**Table of maximum gap near the Fermi level, defect formation energy and maximum shift of a host atom for point defects in crystals that contain tellurium**

We calculated the maximum gap near the Fermi level, defect formation energy and maximum shift of a host atom of 7 point defects in crystals that contain tellurium with PBE in VASP. The results are collected in the table.

| crystal | crystal structure | defect | max. gap near the Fermi level (eV) | defect formation energy (eV) | max. shift of a host atom (Å) |
|---|---|---|---|---|---|
| Sc4Te3Se3 | – | Se-on-Te antisite (3-fold site), sheet, cell of 20 atoms | 0.848 | -0.76 | 0.060 |
| Sn2TeS3 | Ima2 | S interstitial, cell of 25 atoms | 0.217 | 0.48 | 0.909 |
| Mg2Cd2TeSe3 | Pmm2 | O interstitial, cell of 33 atoms | 1.050 | -1.18 | 0.908 |
| KLiTe | P4/nmm | O interstitial, −1% biaxial strain in the (001) plane, cell of 25 atoms | 1.857 | -1.18 | 0.372 |
| MgTe | wurtzite | O interstitial, cell of 37 atoms | 1.756 | -1.32 | 0.870 |
| TeSe2 | P4_32_12 | Se-on-Te antisite, cell of 24 atoms | 0.487 | 0.64 | 0.167 |
| MnZn4Te5 | Cm | O interstitial, cell of 31 atoms | 0.276 | -0.36 | 0.620 |

Within this set, knowing the maximum shift of a host atom of a crystal says little about its maximum gap near the Fermi level. Crystals that contain selenium, 3 in this table, reach a mean maximum shift of a host atom of 0.378 Å. The remaining crystals have a mean of 0.693 Å. The largest maximum shift of a host atom belongs to the S interstitial in Sn2TeS3 (0.909 Å). The smallest belongs to the Se-on-Te antisite in Sc4Te3Se3 (0.060 Å). With nearly equal maximum shift of a host atom, 0.909 Å for the S interstitial in Sn2TeS3 and 0.908 Å for the O interstitial in Mg2Cd2TeSe3, the two crystals still differ clearly in maximum gap near the Fermi level, 0.217 eV compared with 1.050 eV.

Only neutral defects are considered, and their energies assume exchange of atoms with the pure elements.